## Calculated band gaps for crystals of space group R3

This table holds calculated band gaps for 11 crystals of space group R3. The method was RPBE, and the program Quantum ESPRESSO. Before these calculations, the structures were relaxed with PBE, which is not the method used here. The mean atomic mass in the table is not a result of the calculations. It follows directly from the chemical formula.

```
crystal     band gap (eV)  mean atomic mass (u)
Cu2MoSnTe6          0.000                110.74
Cu2MoSnSe6          0.000                 81.56
Cu2MoSnS6           0.000                 53.41
NaRu2BiO6           0.000                 53.01
Mn2InBiO6           0.000                 52.97
NaLiTa2O6           3.442                 48.78
Na2TaNbO6           2.798                 41.58
ScAlIn2O6           2.787                 39.76
ScGa2InO6           2.766                 39.52
Sc3GaO6             4.315                 30.06
MgZnSi2O6           4.502                 24.18
```

A larger band gap mostly goes together with a lower mean atomic mass in this table. Against the tendency, NaLiTa2O6 shows a larger band gap than ScGa2InO6 (3.442 eV against 2.766 eV) together with a higher mean atomic mass (48.78 u against 39.52 u). For the 3 entries that contain molybdenum, the mean band gap comes to 0.000 eV. The rest of the table averages 2.576 eV.